### A survey of Poisson's ratio and density in crystals that contain cobalt

Here we compare 7 crystals that contain cobalt in terms of their Poisson's ratio and density. The values were computed with CHGNet 0.3.0, using the chgnet package. A word of caution is in order. Such calculations do not establish that all of these crystals can be made, and some exist only on paper.

```
crystal              Poisson's ratio  density (g/cm³)
Cd5CoO6 (P3m1)                  0.39             6.10
MnGaCo2 (Heusler)               0.39             8.60
Co3CuPd4O8 (R-3m)               0.42             7.53
NbCo3 (Cu3Au type)              0.37             9.19
Ti2CoNiO6 (R3)                  0.35             4.91
Ca6Ti2CoNiO12 (R32)             0.30             3.97
MgCoF4 (Cmmm)                   0.32             3.74
```

There is a general tendency for the Poisson's ratio to be higher where the density is higher. A counterexample is provided by NbCo3 and Co3CuPd4O8. With a density of 9.19 g/cm³, NbCo3 lies above Co3CuPd4O8 at 7.53 g/cm³, but its Poisson's ratio, at 0.37, is lower than the 0.42 found for Co3CuPd4O8. Of the crystals in the table, Co3CuPd4O8 has the highest Poisson's ratio, at 0.42, and Ca6Ti2CoNiO12 the lowest, at 0.30.